Below, the minimum direct gaps of 13 crystals of three elements are shown. These values were obtained from PBE calculations in CP2K 2026.2. Before these calculations, the structures had been relaxed with PBEsol. Unlike the other columns, the mean atomic mass is taken from the formula. No calculation is needed for it.

<table>
<tr><th>crystal</th><th>structure</th><th>minimum direct gap (eV)</th><th>mean atomic mass (u)</th></tr>
<tr><td>VCu3S4</td><td>P-43m</td><td>1.4</td><td>46.23</td></tr>
<tr><td>Sc7GaN8</td><td>P-6m2</td><td>1.5</td><td>31.03</td></tr>
<tr><td>SnSeO4</td><td>Cmmm</td><td>1.5</td><td>43.61</td></tr>
<tr><td>Ge2SiN4</td><td>spinel</td><td>1.7</td><td>32.77</td></tr>
<tr><td>YNbO4</td><td>P-4m2</td><td>2.1</td><td>40.97</td></tr>
<tr><td>ZrTi3O8</td><td>C222</td><td>2.2</td><td>30.23</td></tr>
<tr><td>In6MoO12</td><td>R-3</td><td>2.2</td><td>51.41</td></tr>
<tr><td>HfSnO4</td><td>Imma</td><td>2.4</td><td>60.20</td></tr>
<tr><td>HfWO5</td><td>Pmc2_1</td><td>2.6</td><td>63.19</td></tr>
<tr><td>NaNbO3</td><td>Pm</td><td>2.9</td><td>32.78</td></tr>
<tr><td>TaAlO4</td><td>C2/c</td><td>3.4</td><td>45.32</td></tr>
<tr><td>Si2GeN4</td><td>Pm</td><td>4.0</td><td>26.40</td></tr>
<tr><td>ZrHfO4</td><td>I-4m2</td><td>4.4</td><td>55.62</td></tr>
</table>

For these crystals, the mean atomic mass cannot be told from the minimum direct gap. No clear relation is found. The crystals that contain hafnium number 3. A mean minimum direct gap of 3.1 eV is found for them, against 2.3 eV for the rest. Of all entries, the minimum direct gap of ZrHfO4 is largest (4.4 eV). That of VCu3S4 is smallest (1.4 eV).